# Maximum zone-centre phonon frequency without LO shift, Young's modulus, Debye temperature and elastic constant C11 of crystals that contain germanium

Values for maximum zone-centre phonon frequency without LO shift, Young's modulus, Debye temperature and elastic constant C11 of 6 crystals that contain germanium come from PET-OMat-S calculations run in UPET.

```
crystal              max. phonon at Γ, no LO shift (cm⁻¹)  Young's modulus (GPa)  elastic Debye temperature (K)  C11 (GPa)
Ge4SeS3 (Pm-3m)                                       141                     83                          321.6        148
AlGeAsSe (P4/mmm)                                     148                    106                          346.8        131
Nb4Co4SiGe3 (P-43m)                                   334                    236                          462.4        310
Ni3PtSiGe (P3m1)                                      348                    135                          311.9        286
Ru4SiGe3 (R3)                                         396                    196                          384.7        291
Ge3C (P-4m2)                                          529                    125                          382.4        140
```

The Young's modulus and the elastic constant C11 tend to move together: higher Young's modulus, higher elastic constant C11. An exception: AlGeAsSe has a higher Young's modulus than Ge4SeS3 (106 GPa, 83 GPa), and still its elastic constant C11 is lower (131 GPa, 148 GPa). Mean Young's modulus: 189 GPa for the 3 crystals that contain silicon, 105 GPa for the others. At 236 GPa, the Young's modulus of Nb4Co4SiGe3 is the highest here. The Young's modulus of Ge4SeS3, 83 GPa, is the lowest.